# Crystals that contain oxygen: calculated net spin moment per atom and density

Below are 16 crystals that contain oxygen. For each one, VASP 6.6.1 calculations at the PBE level give the net spin moment per atom and density shown.

```
crystal            structure  net moment per atom (μB)  density (g/cm³)
Eu3FeO                 Pm-3m                     4.706            7.271
GdAlO3      cubic perovskite                     1.400            7.389
MnZnTeO                 P3m1                     1.251            5.298
Mg2CdCo3O6              P3m1                     0.750            5.890
CuCrO2                  R-3m                     0.750            5.446
MnCd3O4                Pm-3m                     0.615            7.213
TaNbCr2O8               C222                     0.498            5.715
TaVO4                   R-3m                     0.333            8.203
Ti2ZnNiO6                 R3                     0.200            5.019
TiVO4                   Pmmm                     0.167            4.346
HfTiTaNbO8              Cmm2                     0.164            7.250
Mn4ZnO8                 C2/m                     0.148            4.642
InNiO3                  P4mm                     0.125            6.241
La2ScTiO6               I4/m                     0.091            5.995
Ba2Tl2CuO6            I4/mmm                     0.020            7.719
Mn3SnO                 P-4m2                     0.000            6.819
```

Of all entries, Eu3FeO shows the largest net spin moment per atom (4.706 μB) and Mn3SnO the smallest (0.000 μB). The density goes up and down with no clear dependence on the net spin moment per atom. With net spin moments per atom of 0.167 μB and 0.164 μB, TiVO4 and HfTiTaNbO8 are close in net spin moment per atom, yet their densities (4.346 g/cm³ against 7.250 g/cm³) are clearly apart.